Films that contain aluminium and their maximum atomic spin moment and density of states near the Fermi level

Each of the 6 films that contain aluminium below appears with its maximum atomic spin moment and density of states near the Fermi level, computed with r2SCAN in VASP.

```
crystal       crystal structure   film  max. spin moment of an atom (μB)  DOS within 0.2 eV of the Fermi level (states/eV per atom)
Al3Fe2(001)              I4/mmm  7.1 Å                             0.056                                                       0.51
TaAlCo2(110)            Heusler  4.2 Å                             0.938                                                       0.82
Al3Fe4(001)              I4/mmm  9.8 Å                             2.572                                                       0.30
Al5Fe3(110)              P4/mmm  4.1 Å                             2.470                                                       0.47
TiAlAg2(110)             P4/mmm  8.4 Å                             1.369                                                       0.61
MnAl12(001)                Im-3  3.7 Å                             3.285                                                       0.47
```

- Among these crystals, the largest maximum atomic spin moment belongs to MnAl12(001), at 3.285 μB, and the smallest to Al3Fe2(001), at 0.056 μB.
- Crystals with a higher density of states near the Fermi level mostly have a smaller maximum atomic spin moment.
- One case against the tendency: TaAlCo2(110), with a higher density of states near the Fermi level than Al3Fe2(001) (0.82 states/eV per atom against 0.51 states/eV per atom), has a maximum atomic spin moment of 0.938 μB, which is larger than the 0.056 μB of Al3Fe2(001).